# Density of states near the Fermi level, degree of spin polarisation near the Fermi level and net spin moment per atom across a set of crystals that contain nickel

The workflow computed density of states near the Fermi level, degree of spin polarisation near the Fermi level and net spin moment per atom for 8 crystals that contain nickel. It used WC as the method and FLEUR MaX-R8.1 as the program. The results are collected in the following table. The calculations start from structures that had already been relaxed with PBEsol. The chemical formula alone gives the mean atomic mass. It is listed for reference, not as a calculated result.

```
crystal,structure,DOS within 0.2 eV of the Fermi level (states/eV per atom),mean atomic mass (u),degree of spin polarisation (%),net moment per atom (μB)
Mn2Fe3Ni,P4/mmm,1.48,56.02,3,1.5
MnInNiRh,Pmmm,0.41,82.84,7,1.1
MnFeCoNi5,Pmm2,0.82,57.90,10,1.3
YNi5,P6/mmm,1.02,63.73,20,0.2
Fe3Ni2,C2/m,1.13,56.98,39,1.7
FeNi6Pt,P4/mmm,1.23,75.39,60,0.8
FeNi5,Pmmm,1.13,58.22,69,0.9
FeCoNi6,P4/mmm,1.26,58.37,76,1.0
```

- As a rule, the mean atomic mass is lower in crystals whose net spin moment per atom is larger.
- MnInNiRh and YNi5 are an example of an exception. Although the net spin moment per atom of MnInNiRh is larger, at 1.1 μB against 0.2 μB, its mean atomic mass is higher, at 82.84 u against 63.73 u.
- The largest net spin moment per atom in the table is that of Fe3Ni2, 1.7 μB. The smallest is that of YNi5, 0.2 μB.